### Calculated outward shift of the neighbours and maximum shift of a host atom for carbon vacancies in crystals that contain carbon

Below are 10 carbon vacancies in crystals that contain carbon with their outward shift of the neighbours and maximum shift of a host atom, each calculated with PBEsol using Quantum ESPRESSO 7.5.

```
crystal   crystal structure                                               defect  mean outward shift of neighbours (Å)  max. shift of a host atom (Å)
Zr2HfCN2               P3m1                          C vacancy, cell of 23 atoms                                 0.060                            0.1
ZrSiC2               P6_3mc            C vacancy (4-fold site), cell of 31 atoms                                -0.041                            0.1
NbMoCN                 P3m1                          C vacancy, cell of 35 atoms                                 0.015                            0.1
Ti5C2N3                C2/m                          C vacancy, cell of 29 atoms                                 0.103                            0.1
VC                rock salt                          C vacancy, cell of 31 atoms                                 0.135                            0.1
TiSiC2               P6_3mc  C vacancy (next to 3 Si and 1 Ti), cell of 31 atoms                                 0.022                            0.2
Ga2CO                  P3m1                          C vacancy, cell of 35 atoms                                 0.087                            0.4
MnCO3                  R-3c                          C vacancy, cell of 39 atoms                                 0.430                            0.5
VAlC2                P6_3mc   C vacancy (next to 3 Al and 1 V), cell of 31 atoms                                 0.195                            0.8
Si3Ge3C2               P3m1  C vacancy (next to 1 Ge and 3 Si), cell of 31 atoms                                -0.273                            1.5
```

The outward shift of the neighbours ranges from -0.273 Å for the C vacancy in Si3Ge3C2 to 0.430 Å for the C vacancy in MnCO3. Across these entries, outward shift of the neighbours and maximum shift of a host atom vary without a clear connection.